**Calculated distance to the site's neighbours and change in volume per atom for point defects in crystals that contain molybdenum**

The table below lists distance to the site's neighbours and change in volume per atom for 18 point defects in crystals that contain molybdenum, calculated with r2SCAN in the unnamed plane-wave code.

```
crystal     crystal structure                                                               defect  mean distance to neighbours (Å)  change in volume (%)
VMoC                    I-4m2                                                                25% W                            2.062                −0.046
TaMoC2                  P-6m2                                                             11.1% Nb                            2.275                 0.071
TaMo3N4                  C2/m                                                              8.33% W                            2.187                 0.049
TaMoCN                   P3m1                                                              12.5% O                            2.292                 0.497
Mo6SbS8                   R-3                                                             12.5% Cl                            2.569                 4.019
Ti3MoSi4                 Pmmm  Nb-doped, −1.5% biaxial strain in the (010) plane, cell of 32 atoms                            2.776                 0.336
Al5Mo                  P6_322                                           In-doped, cell of 36 atoms                            2.836                 1.351
NbAl10Mo                  R-3                                           Si-doped, cell of 48 atoms                            2.784                −0.452
ZnMoO4                   P2/c                                            S-doped, cell of 48 atoms                            2.331                 2.794
Ba3MoO6                  C2/m                                           Sr-doped, cell of 40 atoms                            2.472                −1.653
Zr2Mo2SiC3             P6_3mc                                                             8.33% Sc                            2.310                −0.314
Sr3MoO6                P2_1/c                                            S-doped, cell of 40 atoms                            2.530                 2.120
TiNb2Mo3               P4/mmm                                           Cr-doped, cell of 24 atoms                            2.708                −1.569
WMoO6                  P4/nmm                                            N-doped, cell of 32 atoms                            1.714                 0.544
HfNb3Mo2N6               P3m1                                                              4.17% O                            2.293                 0.458
Mo                        bcc                                                              3.12% W                            2.731                 0.007
WMo7N8                  P-6m2                                                              12.5% B                            2.217                 1.496
Mo3Ge                   Pm-3n                                           Nb-doped, cell of 32 atoms                            2.880                 0.429
```

Change in volume per atom does not follow distance to the site's neighbours in any clear way across this table. For S-doped ZnMoO4 and Zr2Mo2SiC3 with 8.33% Sc, distance to the site's neighbours is nearly equal at 2.331 Å and 2.310 Å, while change in volume per atom differs clearly, 2.794 % against −0.314 %.